The table below lists the density of states near the Fermi level and defect formation energy of 9 point defects in crystals that contain aluminium, calculated with PBEsol in VASP 6.6.1.

```
crystal     crystal structure                                                              defect  DOS within 0.4 eV of the Fermi level (states/eV per atom)  defect formation energy (eV)
Ti2NbAlCo8               Pmm2  Nb-on-Ti antisite (next to 12 Co, 2 Nb and 2 Ti), cell of 24 atoms                                                      1.375                          0.50
MnAl2Ni                P4/mmm                                 Mn-on-Ni antisite, cell of 32 atoms                                                      0.654                          1.13
ZrAlWC                  P-6m2                                        Zr vacancy, cell of 31 atoms                                                      0.540                          4.11
Al2Ni               CdI2 type                                        Al vacancy, cell of 26 atoms                                                      0.461                          1.25
Al3In                  I4/mmm                          Al vacancy (site 1 of 2), cell of 35 atoms                                                      0.443                          0.39
Al4CuRu                  I422                                    C interstitial, cell of 25 atoms                                                      0.412                          0.73
Al2CuS4                     –                   S vacancy (next to 3 Cu), sheet, cell of 27 atoms                                                      0.270                          0.23
YAl8Cu4                I4/mmm                         Al vacancy (10-fold site), cell of 25 atoms                                                      0.269                          0.74
AlCuPt2                P4/mmm                                        Cu vacancy, cell of 31 atoms                                                      0.255                          1.38
```

For the crystals listed, the defect formation energy and the density of states near the Fermi level appear to be unrelated in any clear way. The defect formation energy is highest for the Zr vacancy in ZrAlWC and lowest for the S vacancy in Al2CuS4, with values of 4.11 eV and 0.23 eV. These are neutral defects, and the energies assume that atoms are exchanged with the pure elements.